The table below lists the volume per atom, minimum optical phonon frequency, elastic constant C12 and elastic constant C33 of 11 crystals that contain scandium, which I calculated with PET-OMat-S in UPET.

<table>
<tr><th>crystal</th><th>structure</th><th>volume per atom (Å³)</th><th>min. optical phonon at Γ (cm⁻¹)</th><th>C12 (GPa)</th><th>C33 (GPa)</th></tr>
<tr><td>KScTeS</td><td>R3m</td><td>27.810</td><td>93.68</td><td>21.2</td><td>67.03</td></tr>
<tr><td>BaSc2Zr</td><td>P-6m2</td><td>29.318</td><td>23.03</td><td>33.8</td><td>61.75</td></tr>
<tr><td>Y2Sc2Si3</td><td>P-6m2</td><td>25.491</td><td>56.34</td><td>59.6</td><td>74.34</td></tr>
<tr><td>ScHfSn</td><td>P4/nmm</td><td>23.428</td><td>84.49</td><td>69.3</td><td>166.53</td></tr>
<tr><td>Y3Sc3GaN7</td><td>R3m</td><td>12.626</td><td>59.27</td><td>114.8</td><td>350.66</td></tr>
<tr><td>Sc2Cu3Ru3C2</td><td>P-4m2</td><td>13.088</td><td>53.26</td><td>121.7</td><td>325.83</td></tr>
<tr><td>ScRuBi2O6</td><td>R3</td><td>13.420</td><td>75.26</td><td>122.7</td><td>118.22</td></tr>
<tr><td>ScAl2InN4</td><td>R-3m</td><td>10.339</td><td>110.65</td><td>125.0</td><td>446.45</td></tr>
<tr><td>Sc2TiBiO6</td><td>R3</td><td>12.726</td><td>80.90</td><td>125.5</td><td>135.01</td></tr>
<tr><td>Sc2FeBiO6</td><td>R3</td><td>12.520</td><td>122.83</td><td>132.4</td><td>184.31</td></tr>
<tr><td>ScReC2</td><td>P6_3/mmc</td><td>10.852</td><td>97.42</td><td>176.1</td><td>481.81</td></tr>
</table>

The elastic constant C12 ranges from 21.2 GPa for KScTeS up to 176.1 GPa for ScReC2. If I compare two crystals from the table, the one with the higher elastic constant C12 more often than not has the smaller volume per atom. I would point to ScRuBi2O6 and Y3Sc3GaN7 as a case that goes against this. Although ScRuBi2O6 has the higher elastic constant C12 (122.7 GPa, compared with 114.8 GPa), its volume per atom (13.420 Å³) is larger than that of Y3Sc3GaN7 (12.626 Å³). Sc2FeBiO6 and ScAl2InN4 break the tendency too. I get a higher elastic constant C12 for Sc2FeBiO6 (132.4 GPa, compared with 125.0 GPa for ScAl2InN4), but the volume per atom of Sc2FeBiO6 is larger, at 12.520 Å³ compared with 10.339 Å³.